## Crystals that contain barium compared by maximum atomic spin moment and band gap on the k-point mesh

For a first look at crystals that contain barium, the table shows the maximum atomic spin moment and band gap on the k-point mesh of 13 of them, as calculated with r2SCAN in VASP. A different method, PBE+U, was used earlier to relax the crystal structures. A gap below 0.1 eV counts as zero. The mean atomic mass only depends on which atoms are in the formula, so it is not part of the calculated results.

```
crystal              mean atomic mass (u)  max. spin moment of an atom (μB)  gap on the k-point mesh (eV)
Cs2BaV4O12 (P4/mmm)                  42.0                               0.0                          2.93
BaScNiF7 (C2/c)                      37.4                               1.8                          2.22
BaSrCoO3 (C2/c)                      55.3                               2.5                          1.72
BaVGe2O7 (Cmcm)                      40.5                               1.1                          1.54
Ba2NiAs2O8 (C2/m)                    47.0                               1.7                          1.06
Ba2AlCoO5 (Imma)                     49.0                               2.7                          0.99
BaFeRhO4 (Pmmn)                      51.4                               4.1                          0.49
Ba3VCuO6 (C2/c)                      56.6                               1.0                          0.38
BaMn4InO7 (Cmc2_1)                   44.9                               4.3                          0.00
Ba2MnCoO5 (Ima2)                     52.1                               3.7                          0.00
RbBaMnO3 (Cmce)                      54.3                               3.6                          0.00
Ba3VCoO7 (Aea2)                      52.8                               2.8                          0.00
Ba2Co2CuO5 (Immm)                    53.6                               2.5                          0.00
```

If you take only the 3 crystals that contain manganese, their band gap on the k-point mesh averages 0.00 eV, compared with 1.13 eV for the rest. There is a tendency here: a larger maximum atomic spin moment usually goes along with a smaller band gap on the k-point mesh. The trend is not followed by BaSrCoO3 and Ba3VCuO6. The maximum atomic spin moment of BaSrCoO3 is larger (2.5 μB, against 1.0 μB for Ba3VCuO6), while the band gap on the k-point mesh of BaSrCoO3, at 1.72 eV, is larger than the 0.38 eV of Ba3VCuO6.